Here we collect the ionisation energy, electron affinity and band gap of 11 films with (001) faces. Every value was calculated with SCAN, using VASP. The structures used here come from an earlier relaxation with PBEsol.

| crystal | crystal structure | film | ionisation energy (eV) | electron affinity (eV) | band gap (eV) |
|---|---|---|---|---|---|
| TiO2(001) | I4_1/amd | 19.1 Å | 6.48 | 4.77 | 1.71 |
| NaF(001) | rock salt | 6.9 Å | 7.21 | 0.71 | 6.50 |
| PbTe(001) | rock salt | 12.9 Å | 4.64 | 3.49 | 1.15 |
| InI(001) | Cmcm | 14.1 Å | 5.34 | 3.49 | 1.85 |
| PbSe(001) | rock salt | 9.2 Å | 4.54 | 3.66 | 0.89 |
| RbBr(001) | rock salt | 13.6 Å | 6.13 | 1.18 | 4.95 |
| KI(001) | rock salt | 10.5 Å | 5.95 | 1.24 | 4.71 |
| KF(001) | rock salt | 21.2 Å | 6.40 | 0.32 | 6.08 |
| Ti3SO5(001) | – | 14 Å, S at the surface | 7.49 | 5.18 | 2.31 |
| Zn2Te3O8(001) | C2/c | 17.3 Å | 6.13 | 2.48 | 3.65 |
| LiBr(001) | rock salt | 13.5 Å | 6.91 | 1.09 | 5.82 |

A larger electron affinity mostly goes with a smaller band gap in this table, although the trend is not strict. Not all crystals follow this pattern. The electron affinity is larger for Ti3SO5(001) (5.18 eV) than for PbTe(001) (3.49 eV), whereas the band gap of Ti3SO5(001) (2.31 eV) is larger than that of PbTe(001) (1.15 eV). No crystal here goes above the band gap of NaF(001), which is 6.50 eV, or below that of PbSe(001), which is 0.89 eV.